For 12 point defects in crystals that contain strontium, the gap between filled and empty levels and change in volume per atom were calculated with r2SCAN+rVV10 using the unnamed code, and the results are collected in the following table.

| crystal | crystal structure | defect | gap between filled and empty levels (eV) | change in volume (%) |
|---|---|---|---|---|
| SrCuAs | P6_3/mmc | Pb-doped, cell of 24 atoms | 0.00 | 4.812 |
| SrWO4 | I4_1/amd | 25% V | 0.27 | −1.036 |
| Sr2SnO4 | Cmce | Bi-doped, cell of 28 atoms | 0.30 | 3.675 |
| Sr3V2O8 | R-3m | Ta-doped, cell of 26 atoms | 4.13 | 2.987 |
| SrAlGaS4 | P4/nbm | Sn-doped, cell of 28 atoms | 0.45 | 1.457 |
| Sr4SnO6 | R-3c | Pb-doped, cell of 44 atoms | 3.16 | 0.910 |
| SrTiO3 | I4/mcm | 12.5% Bi | 0.00 | 0.541 |
| BaSrTi2O6 | R3m | Bi-doped, cell of 40 atoms | 0.00 | 4.623 |
| Sr3Ti2O7 | I4/mmm | Se-doped, cell of 48 atoms | 1.68 | 3.666 |
| BaSr2MgGe2O8 | P-3m1 | P-doped, cell of 28 atoms | 0.00 | 4.467 |
| SrBi2O4 | C2/m | 6.25% S | 2.94 | 8.762 |
| SrO2 | Cmcm | 25% Ba | 2.83 | 5.973 |

As far as this table shows, the change in volume per atom cannot be told from the gap between filled and empty levels.